Calculated band gaps for crystals of three elements

Below you'll find band gaps for 7 crystals of three elements. These are calculated values. I used GPAW 26.7.0 with PBE. I didn't relax the structures with the method used here. They had been relaxed with PBEsol beforehand. The mean atomic mass is not a result of the runs. It comes from the formula.

```
crystal,band gap (eV),mean atomic mass (u)
LuYF6 (P2/m),7.0,47.23
Y3TaO7 (C222_1),3.6,50.88
Ca3CdO4 (P4/mmm),1.9,37.08
NaZnAs (P4/nmm),0.5,54.43
Co2NiAg (P3m1),0.0,71.11
CuAu2Sn3 (P-3m1),0.0,135.60
CuAsSe2 (P-4m2),0.0,74.10
```

There is a rough inverse trend. A higher mean atomic mass mostly comes with a smaller band gap. Ca3CdO4 and LuYF6 are a counterexample. With 47.23 u against 37.08 u, LuYF6 has the higher mean atomic mass. But its band gap is larger: 7.0 eV, against 1.9 eV for Ca3CdO4.